These 18 films that contain hafnium are listed with their surface energy and mean nearest-neighbour distance, which we calculated with PET-OMat-S in UPET.

| crystal | crystal structure | film | surface energy (J/m²) | mean nearest-neighbour distance (Å) |
|---|---|---|---|---|
| SrHfSb2(11-20) | R-3m | 4.2 Å | 0.526 | 2.950 |
| HfIn(010) | Pnma | 8.2 Å | 1.215 | 2.945 |
| Hf2Au(001) | I4/mmm | 17.6 Å | 2.341 | 2.944 |
| HfRh3(111) | Cu3Au type | 6.7 Å | 1.988 | 2.731 |
| HfSi(10-10) | NiAs type | 9.7 Å | 1.287 | 2.675 |
| HfSiSe(100) | P4/nmm | 9.0 Å | 1.587 | 2.648 |
| Hf4NiP(101) | P4/mcc | 4.0 Å | 1.700 | 2.604 |
| SrHfRu2Ge2(100) | Pmn2_1 | 8.8 Å | 1.052 | 2.561 |
| HfMoSi(010) | Pnma | 3.5 Å | 2.388 | 2.519 |
| Hf2CoCuGe2(11-20) | R3m | 8.2 Å | 1.835 | 2.469 |
| HfCoSi(110) | half-Heusler | 8.2 Å | 1.593 | 2.382 |
| HfTiN2(10-10) | P-3m1 | 10.5 Å | 1.547 | 2.148 |
| ZrHf3N4(100) | Imm2 | 4.7 Å | 2.006 | 2.086 |
| HfTi2N3(010) | C2/c | 9.2 Å | 2.433 | 2.077 |
| Li2HfN2(10-11) | P-3m1 | 5.0 Å | 1.319 | 2.052 |
| ZrHfO4(100) | I-4m2 | 4.0 Å | 0.819 | 2.008 |
| HfWN2O2(010) | Pc | 10.1 Å | 0.621 | 1.946 |
| HfGeO4(100) | Cmmm | 13.1 Å | 0.797 | 1.922 |

Knowing the surface energy here tells you little about the mean nearest-neighbour distance. The surface energy spans from SrHfSb2(11-20), at 0.526 J/m², to HfTi2N3(010), at 2.433 J/m².